### A table of maximum atomic spin moments for crystals that contain manganese

Using GPAW with LDA, I calculated the maximum atomic spin moments of 9 crystals that contain manganese, and these are the values. All structures come from an earlier relaxation with PBEsol. Unlike the other columns, the mean atomic mass follows directly from the formula.

<table>
<tr><th>crystal</th><th>structure</th><th>mean atomic mass (u)</th><th>max. spin moment of an atom (μB)</th></tr>
<tr><td>MnCuO2</td><td>P-1</td><td>38</td><td>3.34</td></tr>
<tr><td>CsMnSb</td><td>P4/nmm</td><td>103</td><td>3.57</td></tr>
<tr><td>SrMnSeO6</td><td>P312</td><td>35</td><td>2.55</td></tr>
<tr><td>MnFe2Pd5Pt4</td><td>Pmmm</td><td>123</td><td>3.57</td></tr>
<tr><td>BaMnF6</td><td>R-3m</td><td>38</td><td>2.65</td></tr>
<tr><td>MnAs</td><td>Pnma</td><td>65</td><td>1.58</td></tr>
<tr><td>MnFe2CoNi2Pd2</td><td>Pmmm</td><td>69</td><td>2.71</td></tr>
<tr><td>MnAg2GeSe4</td><td>I-42m</td><td>82</td><td>3.99</td></tr>
<tr><td>Mn2HgTe2Se</td><td>P3m1</td><td>107</td><td>4.12</td></tr>
</table>

Most crystals with a larger maximum atomic spin moment also have a higher mean atomic mass. One exception is MnCuO2: its maximum atomic spin moment is larger than that of MnAs (3.34 μB against 1.58 μB), yet its mean atomic mass is lower (38 u against 65 u).